**Computed density, formation energy and volume per atom for a set of crystals that contain tellurium**

This entry collects density, formation energy and volume per atom for 12 crystals that contain tellurium. The values come from PBE calculations carried out in VASP. No calculation is needed for the mean atomic mass, which is determined by the formula.

```
crystal	structure	density (g/cm³)	formation energy (eV/atom)	mean atomic mass (u)	volume per atom (Å³)
Ni3TeO6	R3	6.23	-0.8327	40.0	10.7
Au6TeC	P-6m2	13.76	0.7454	165.2	19.9
Zn4TeSe2O	P-42m	5.40	-0.6765	70.4	21.7
GaW4Te8	F-43m	9.14	-0.0394	140.5	25.5
Zn2NiTe3	Imm2	5.78	-0.2573	95.4	27.4
Zn5FeTe6	P3m1	5.42	-0.3234	95.7	29.3
Sr2Zr2TeSe5	Amm2	4.84	-1.4046	88.0	30.2
In2Ag2TeSe3	Fmm2	5.54	-0.3755	101.2	30.4
Ga2FeTe4	P-42m	5.39	-0.1868	100.8	31.1
Zr2TiSnTe8	P2/m	5.91	-0.6163	114.2	32.1
CdPbTe2	Pmn2_1	6.85	-0.3421	143.7	34.8
Cd2HgTe3	C222_1	6.14	-0.3573	134.7	36.4
```

The density ranges from 4.84 g/cm³ for Sr2Zr2TeSe5 to 13.76 g/cm³ for Au6TeC. Crystals with a higher mean atomic mass generally have a higher density as well, though not without exception. Ga2FeTe4 and Ni3TeO6 run against this trend. The mean atomic mass of Ga2FeTe4 is higher (100.8 u versus 40.0 u), while its density is lower (5.39 g/cm³ versus 6.23 g/cm³). Although the atoms of Ga2FeTe4 are heavier, it is the less dense of the two, because they take up more room: 31.1 Å³ per atom against 10.7 Å³ for Ni3TeO6. Density is mean atomic mass divided by volume per atom, so the larger volume more than offsets the extra mass.

As PBE generally overestimates volumes slightly, the densities given here are likely to be a little too low.